Computed minimum direct gap and ionisation energy for films with (100) faces that contain phosphorus

Calculations with VASP 6.6.1 at the PBE level yielded the minimum direct gap and ionisation energy reported below for 18 films with (100) faces that contain phosphorus.

```
crystal	crystal structure	film	minimum direct gap (eV)	ionisation energy (eV)
SrZnPF(100)	–	8 Å, Zn at the surface	1.30	3.9
LiBeP(100)	P4/nmm	3.6 Å	1.84	4.1
AlGa3InP5(100)	–	9 Å, In at the surface	1.39	4.5
LiP5(100)	Pna2_1	5.2 Å	0.74	4.6
In3SbP2(100)	I-4m2	6.6 Å	0.62	4.7
Al3Sb2P(100)	I-4m2	10.6 Å	0.85	4.8
Ga5Sb2As2P(100)	Imm2	8.3 Å	0.97	4.8
In5As4P(100)	I-4m2	6.5 Å	0.86	4.9
GaIn4As3P2(100)	Imm2	6.4 Å	0.82	5.0
Al5AsP4(100)	I-4	13.2 Å	0.98	5.1
Ga4In2AsP4N(100)	–	8 Å, N at the surface	0.96	5.2
GaIn2P3(100)	I-4m2	6.1 Å	0.95	5.2
Li3PSe4(100)	I-42m	11.9 Å	1.46	5.3
Ga3In2P5(100)	Imm2	6.0 Å	0.93	5.4
AlGa3BP5(100)	–	9 Å, B at the surface	0.95	5.5
AlGa2P3(100)	Cmc2_1	11.6 Å	1.78	5.5
Al4GaP5(100)	I-4	8.7 Å	1.02	5.6
GaPSe4(100)	I-4	6.0 Å	1.62	5.8
```

The minimum direct gap is largest for LiBeP(100) (1.84 eV) and smallest for In3SbP2(100) (0.62 eV). Comparing the minimum direct gap with the ionisation energy, we find no clear trend in this table.